Ionisation energy and band gap for a set of films that contain cadmium

This table holds the ionisation energy and band gap of 7 films that contain cadmium. All values were computed in VASP at the TPSS level. The crystal structures were relaxed beforehand with PBEsol, a different method from the one used for these values.

| crystal | crystal structure | film | ionisation energy (eV) | band gap (eV) |
|---|---|---|---|---|
| BeCdSeS(11-20) | R3m | 7.7 Å | 6.074 | 2.53 |
| MgCd2S3(11-20) | P3m1 | 6.1 Å | 5.986 | 2.42 |
| ZnCd2SeS2(100) | I-4m2 | 8.1 Å | 5.709 | 1.73 |
| CdSe(110) | zinc blende | 12.9 Å | 5.703 | 1.37 |
| CdHg2S3(11-20) | P3m1 | 8.3 Å | 5.666 | 1.15 |
| Cd3TeSe2(11-20) | P3m1 | 6.6 Å | 5.482 | 1.64 |
| HgCdTe2(100) | Pmn2_1 | 9.2 Å | 5.230 | 1.37 |

In most cases a crystal whose band gap is larger than another's also has an ionisation energy that is higher. Compare Cd3TeSe2(11-20) and CdSe(110): the band gap is 1.64 eV for Cd3TeSe2(11-20) and 1.37 eV for CdSe(110), while the ionisation energy is 5.482 eV and 5.703 eV. So here the larger band gap goes with the lower ionisation energy. No crystal here has a band gap above that of BeCdSeS(11-20), which is 2.53 eV, and none has one below that of CdHg2S3(11-20), which is 1.15 eV. Averaged over the 4 crystals that contain sulfur, the band gap is 1.96 eV. Over the rest it is 1.46 eV.